## Bulk modulus, formation energy and volume per atom for a set of crystals of space group Imma

Calculations with MACE-MPA-0, carried out in MACE, give the bulk modulus, formation energy and volume per atom of the 16 crystals of space group Imma listed below. The mean atomic mass in the table is not a result of the calculations but follows from the formula.

| crystal | bulk modulus (GPa) | mean atomic mass (u) | formation energy (eV/atom) | volume per atom (Å³) |
|---|---|---|---|---|
| ZrSnSe4 | 25 | 88 | −0.80 | 28.213 |
| Ca3GeS | 32 | 45 | −1.07 | 28.759 |
| GeSnSe4 | 33 | 85 | −0.24 | 25.863 |
| ReSnS4 | 35 | 72 | −0.31 | 21.819 |
| CsAlSO | 44 | 52 | −1.90 | 24.369 |
| LaMnFe | 77 | 83 | 0.13 | 17.806 |
| YCoCu | 101 | 70 | −0.15 | 15.867 |
| ScCoPd | 115 | 70 | −0.48 | 15.651 |
| MgGaInO4 | 143 | 39 | −2.13 | 11.966 |
| MgScGaO4 | 155 | 29 | −2.83 | 11.528 |
| ScPdIr | 156 | 115 | −0.66 | 17.237 |
| AlCuPt | 170 | 95 | −0.43 | 13.678 |
| La2HfTiO7 | 179 | 56 | −3.61 | 13.704 |
| AlCuIr | 194 | 94 | −0.16 | 14.490 |
| NiIr | 283 | 125 | 0.06 | 12.951 |
| TaNbC2 | 361 | 74 | −0.59 | 11.316 |

Among these crystals, the highest bulk modulus belongs to TaNbC2 (361 GPa) and the lowest bulk modulus to ZrSnSe4 (25 GPa). On the whole, a higher bulk modulus goes with a smaller volume per atom in this table.

For AlCuIr and MgGaInO4 the tendency does not hold. With 194 GPa, the bulk modulus of AlCuIr is higher than the 143 GPa of MgGaInO4, yet its volume per atom, 14.490 Å³, is larger than 11.966 Å³. In the comparison of La2HfTiO7 with MgScGaO4, the tendency is broken once more. Here La2HfTiO7 has the higher bulk modulus of the two, at 179 GPa against 155 GPa, whereas its volume per atom of 13.704 Å³ is larger than the 11.528 Å³ of MgScGaO4. Taken on their own, the 3 crystals that contain tin give a mean bulk modulus of 31 GPa, against 155 GPa for the rest.